# Calculated maximum zone-centre phonon frequency without LO shift, estimated Vickers hardness and elastic constant C44 of crystals that contain phosphorus

For 12 crystals that contain phosphorus, the maximum zone-centre phonon frequency without LO shift, estimated Vickers hardness and elastic constant C44 were computed with PET-OMat-S, using UPET 0.3.1. The results are given in the table.

```
crystal       structure  max. phonon at Γ, no LO shift (cm⁻¹)  estimated Vickers hardness (GPa)  C44 (GPa)
AlIn6Sb4P3          R3m                                306.65                              3.33       19.0
AlIn2Sb2P         I-4m2                                312.84                              3.67       31.0
In2AsP             P3m1                                286.26                              4.16       23.6
Ga2In3As2P3         R3m                                346.89                              4.92       29.0
Al5SbAs3P           R3m                                424.46                              5.62       33.2
GaInP2            P-4m2                                324.78                              5.62       49.2
GaInP2             P3m1                                340.47                              5.63       31.7
AlGa2In2P5          R3m                                430.27                              5.82       34.4
Al3Ga3As2PN3       P31m                                646.23                              6.92       40.8
Al4GaP5             R3m                                466.43                              7.25       42.8
Al4PN3             P3m1                                739.64                             12.04       75.1
BP             wurtzite                                799.38                             23.88      137.2
```

The estimated Vickers hardness and the maximum zone-centre phonon frequency without LO shift tend to go together in this table: a higher estimated Vickers hardness usually comes with a higher maximum zone-centre phonon frequency without LO shift. The trend does not hold for GaInP2 (P-4m2) and Ga2In3As2P3. The estimated Vickers hardness is 5.62 GPa for GaInP2 (P-4m2) and 4.92 GPa for Ga2In3As2P3, while the maximum zone-centre phonon frequency without LO shift is 324.78 cm⁻¹ and 346.89 cm⁻¹ respectively, so the maximum zone-centre phonon frequency without LO shift of GaInP2 (P-4m2) is lower. The 7 crystals that contain indium have a mean maximum zone-centre phonon frequency without LO shift of 335.45 cm⁻¹, compared with 615.23 cm⁻¹ for the others.